**Calculated band gaps for crystals of space group P4mm**

Below are band gaps of 6 crystals of space group P4mm. We calculated them with Quantum ESPRESSO 7.5 at the revPBE level. All calculations start from structures relaxed with PBEsol. The column for mean atomic mass comes from the formula alone.

```
crystal,band gap (eV),mean atomic mass (u)
SrTi2PbO6,1.6,48.65
CaTi2PbO6,1.6,43.90
BaPd2AsP,0.0,91.21
BaTi2PbO6,1.7,53.63
WMoO6,0.3,46.97
TiSnPb2O6,1.8,67.70
```

We see no clear pattern between mean atomic mass and band gap in this set. The band gap ranges from 0.0 eV for BaPd2AsP to 1.8 eV for TiSnPb2O6. With revPBE, calculated band gaps usually come out below the measured values.